We calculate the mean nearest-neighbour distance and band gap of 14 crystals of space group R3 with PBE, running the unnamed code, and collect the results in this table.

| crystal | mean nearest-neighbour distance (Å) | band gap (eV) |
|---|---|---|
| Pt4Bi3Sb5 | 2.74 | 0.00 |
| Y3Au3Se5S | 2.67 | 0.00 |
| Mg2ZrVS6 | 2.44 | 0.00 |
| Ni4Si3Sn | 2.37 | 0.00 |
| CoNi3Si4 | 2.35 | 0.00 |
| Ni4PtSi3 | 2.31 | 0.00 |
| Na2Nb2S3O3 | 2.18 | 1.12 |
| YIn3O6 | 2.17 | 1.85 |
| FeCuSn2O6 | 2.03 | 0.00 |
| Fe2RuSbO6 | 2.00 | 0.00 |
| Mg2WGeO6 | 1.99 | 1.99 |
| Li2ZrTeO6 | 1.97 | 2.84 |
| ZnCdGeSnO6 | 1.95 | 1.52 |
| Ni3SO6 | 1.81 | 0.47 |

As a rule, though not without exceptions, the band gap is smaller where the mean nearest-neighbour distance is larger. The tendency does not hold for Na2Nb2S3O3 and Fe2RuSbO6. Although Na2Nb2S3O3 has a larger mean nearest-neighbour distance (2.18 Å, against 2.00 Å for Fe2RuSbO6), its band gap of 1.12 eV is larger than the 0.00 eV of Fe2RuSbO6. Ni3SO6 shows the smallest mean nearest-neighbour distance (1.81 Å), while Pt4Bi3Sb5 shows the largest (2.74 Å). With mean nearest-neighbour distances of 1.97 Å and 1.95 Å, Li2ZrTeO6 and ZnCdGeSnO6 are almost alike in this respect. Their band gaps, 2.84 eV and 1.52 eV, are not.